**Crystals that contain lithium, mean nearest-neighbour distance and Young's modulus**

Here are calculated mean nearest-neighbour distance and Young's modulus for 8 crystals that contain lithium. The calculations were done with PET-MAD-S 1.6 in UPET 0.3.1.

| crystal | structure | mean nearest-neighbour distance (Å) | Young's modulus (GPa) |
|---|---|---|---|
| CaLiY6 | P-6m2 | 3.5682 | 36 |
| NaLiGa2Te4 | P-42c | 2.7019 | 27 |
| Li2BrCl | P4/mmm | 2.6488 | 50 |
| LiBiPCl | Pmn2_1 | 2.5465 | 37 |
| NaLi4F5 | R-3m | 2.0512 | 108 |
| Li2CuN | P3m1 | 1.9929 | 97 |
| Li3AgPd2H4 | Amm2 | 1.8353 | 65 |
| LiScN2F2 | P2_1/c | 1.7947 | 88 |

The highest Young's modulus in the table belongs to NaLi4F5 (108 GPa), the lowest to NaLiGa2Te4 (27 GPa). Where the mean nearest-neighbour distance is larger, the Young's modulus is usually lower. NaLi4F5 does not fit the trend. Compared with Li3AgPd2H4, its mean nearest-neighbour distance is larger (2.0512 Å against 1.8353 Å), while its Young's modulus is higher (108 GPa against 65 GPa).

Keep in mind that some of these crystals exist only on paper. Whether all of them can be made is not something these calculations show.